# The maximum atomic spin moment and defect formation energy of fluorine interstitials

Using VASP and PBE, we calculated the maximum atomic spin moment and defect formation energy for 12 fluorine interstitials, and the table shows the results.

```
crystal     crystal structure                            defect  max. spin moment of an atom (μB)  defect formation energy (eV)
BaTiO3                   Amm2  F interstitial, cell of 31 atoms                             0.409                           0.9
Si3GeO8                  Cmmm  F interstitial, cell of 25 atoms                             0.543                           4.3
SiO2                 P4_2/mnm  F interstitial, cell of 25 atoms                             0.513                           5.4
La2Ti2O7               Cmc2_1  F interstitial, cell of 45 atoms                             0.407                          −0.7
Zr3HfO8                 I-42m  F interstitial, cell of 25 atoms                             0.426                           0.6
SnO2                 P4_2/nmc  F interstitial, cell of 25 atoms                             0.129                           1.3
AlInO3                    R32  F interstitial, cell of 41 atoms                             0.579                           0.9
GeO2                 P4_2/mnm  F interstitial, cell of 25 atoms                             0.540                           3.2
Li16Nb2N8O                R-3  F interstitial, cell of 28 atoms                             0.104                          −2.2
K2TiF6                  P-3m1  F interstitial, cell of 28 atoms                             0.344                           0.9
InAgO2                   R-3m  F interstitial, cell of 29 atoms                             0.117                          −1.0
GeSnO4                   Cmmm  F interstitial, cell of 25 atoms                             0.585                           1.5
```

The F interstitial in SiO2 has the highest defect formation energy in the table, at 5.4 eV, and the F interstitial in Li16Nb2N8O the lowest, at −2.2 eV. The maximum atomic spin moment generally follows the defect formation energy. Crystals with a higher defect formation energy mostly show a larger maximum atomic spin moment, even if not all of them do. Not every crystal fits. The F interstitial in SnO2 has a defect formation energy of 1.3 eV and the F interstitial in Zr3HfO8 one of 0.6 eV, so the defect formation energy of the F interstitial in SnO2 is higher. Yet the maximum atomic spin moment of the F interstitial in SnO2 is smaller: 0.129 μB against 0.426 μB. On average, the defect formation energy is 3.0 eV for the 3 crystals that contain germanium and 0.7 eV for the others.

All defects are taken as neutral. Their energies assume that atoms are exchanged with the pure elements.